The table lists 6 films with (100) faces that contain oxygen with their ionisation energy, electron affinity and minimum direct gap. All values were calculated with LDA+U in SIESTA. The crystal structures had been relaxed with PBEsol before these calculations.

| crystal | crystal structure | film | ionisation energy (eV) | electron affinity (eV) | minimum direct gap (eV) |
|---|---|---|---|---|---|
| TiSiO4(100) | Cmmm | 9.4 Å | 7.9 | 6.869 | 0.98 |
| TiGeO4(100) | Pmn2_1 | 7.3 Å | 6.1 | 4.338 | 1.79 |
| Ti2O3(100) | Pnma | 3.9 Å | 4.6 | 4.091 | 0.54 |
| ZrTiO4(100) | Pmma | 9.7 Å | 6.6 | 3.967 | 3.08 |
| Sr2HfTiO6(100) | I4/m | 8.4 Å | 6.2 | 2.930 | 3.26 |
| Sr2ZrTiO6(100) | I4/m | 5.6 Å | 5.3 | 1.405 | 3.97 |

- The minimum direct gap and the electron affinity tend to move in opposite directions. Where the minimum direct gap is larger, the electron affinity is mostly smaller.
- TiSiO4(100) and Ti2O3(100) go against this tendency. TiSiO4(100) has the larger minimum direct gap of the two (0.98 eV against 0.54 eV). Yet its electron affinity is larger (6.869 eV against 4.091 eV).
- The largest minimum direct gap in the table belongs to Sr2ZrTiO6(100), at 3.97 eV. The smallest belongs to Ti2O3(100), at 0.54 eV.